# Calculated maximum atomic spin moment and density of states near the Fermi level of point defects in crystals that contain manganese

The following values are calculated, not measured: maximum atomic spin moment and density of states near the Fermi level for 10 point defects in crystals that contain manganese, obtained with LDA in SIESTA 5.4.2. Before these calculations, the structures were relaxed with a different method, PBE.

| crystal | crystal structure | defect | max. spin moment of an atom (μB) | DOS within 0.4 eV of the Fermi level (states/eV per atom) |
|---|---|---|---|---|
| Mn2AlInGe2 | P4mm | 25% Si | 1.96 | 0.631 |
| MnB2 | P6/mmm | C interstitial, cell of 25 atoms | 1.80 | 0.486 |
| MnGa4 | Im-3m | Ga interstitial, cell of 31 atoms | 1.41 | 0.466 |
| VMnB4 | Pmmm | Mn vacancy, cell of 23 atoms | 1.86 | 0.429 |
| MnZn | CsCl type | Cd-doped, cell of 32 atoms | 3.42 | 0.691 |
| MnFe2Ni7Pd2 | Pm | 7.14% Al | 3.36 | 0.881 |
| Mn2ZnSe4 | spinel | Mn-on-Zn antisite, cell of 28 atoms | 4.19 | 0.552 |
| MnO | rock salt | Au-doped, cell of 32 atoms | 4.44 | 0.444 |
| SrMn2As2 | P-3m1 | As-on-Mn antisite, −1.6% biaxial strain in the (0001) plane, cell of 30 atoms | 3.70 | 0.387 |
| MnFeNi2 | P4/mmm | 6.25% Cu | 3.13 | 1.090 |

Of the crystals listed, Au-doped MnO has the largest maximum atomic spin moment, at 4.44 μB, while the Ga interstitial in MnGa4 has the smallest, at 1.41 μB. The density of states near the Fermi level and the maximum atomic spin moment vary largely independently of each other in these data.